Table of change in volume per atom and distance to the site's neighbours for point defects in crystals that contain tellurium

Calculations with r2SCAN+D3(BJ) in VASP gave the change in volume per atom and distance to the site's neighbours of 13 point defects in crystals that contain tellurium. The table shows the results.

\begin{tabular}{lrrrr}
\hline
crystal & crystal structure & defect & change in volume (\%) & mean distance to neighbours (Å) \\
\hline
CrSiTe3 & R-3 & B-doped, cell of 30 atoms & -4.01 & 2.1883 \\
WMoTeS3 & P3m1 & Se-doped, cell of 24 atoms & 1.10 & 2.5401 \\
WMoTe4 & Pmn2\_1 & 6.25\% As & -1.89 & 2.5739 \\
As2Te3 & C2/m & S-doped, cell of 30 atoms & -0.02 & 2.6199 \\
Sb2TeSe2 & R3m & As-doped, cell of 35 atoms & -1.50 & 2.7120 \\
Hf2TiTe2Se4 & P3m1 & 25\% Br & -2.16 & 2.7641 \\
SnTeS & P3m1 & 25\% Ga & -0.96 & 2.8882 \\
Sb4Te5Se & P2/m & As-doped, cell of 40 atoms & -1.59 & 2.9464 \\
HfTe2 & CdI2 type & Sn-doped, cell of 27 atoms & -2.28 & 2.9748 \\
BiSbTe2Se & Cm & Sn-doped, cell of 30 atoms & -1.09 & 2.9902 \\
Te & P3\_221 & 11.1\% Bi, +1.6\% biaxial strain in the (0001) plane & -1.00 & 2.9985 \\
BiSbTe3 & P3m1 & 3.7\% As & -1.61 & 3.0576 \\
BiSbTe2S & R3m & Pb-doped, cell of 35 atoms & 0.12 & 3.0675 \\
\hline
\end{tabular}

In this table, the change in volume per atom of Se-doped WMoTeS3 is the largest, at 1.10 %. That of B-doped CrSiTe3 is the smallest, at -4.01 %. The change in volume per atom and the distance to the site's neighbours show no clear relation in this table. Among these crystals, 3 contain sulfur. Their mean change in volume per atom is 0.09 %. For the rest it is -1.72 %.